For 10 films with (110) faces we ran LDA calculations in VASP 6.6.1. The table shows the resulting density of states near the Fermi level and work function. Structure relaxation was done beforehand, using PBEsol.

| crystal | crystal structure | film | DOS within 0.2 eV of the Fermi level (states/eV per atom) | work function (eV) |
|---|---|---|---|---|
| NbVN2(110) | Cmc2_1 | 7.9 Å | 0.7 | 3.23 |
| Ti2N(110) | I4_1/amd | 7.3 Å | 0.9 | 3.56 |
| ZrC(110) | rock salt | 11.6 Å | 0.4 | 3.79 |
| MgAu(110) | CsCl type | 6.9 Å | 0.4 | 4.32 |
| In2Te(110) | – | 12 Å, In at the surface | 0.4 | 4.44 |
| HfW(110) | CsCl type | 9.3 Å | 1.4 | 4.65 |
| CoSi2(110) | fluorite | 7.5 Å | 0.6 | 5.20 |
| RuSi(110) | CsCl type | 16.5 Å | 0.3 | 5.24 |
| Pd(110) | fcc | 9.6 Å | 2.3 | 5.30 |
| AlIr(110) | CsCl type | 10.6 Å | 0.3 | 5.31 |

Sorting by density of states near the Fermi level does not bring any clear order into work function for this set. AlIr(110) comes out on top in work function, at 5.31 eV, while NbVN2(110) sits at the bottom with 3.23 eV.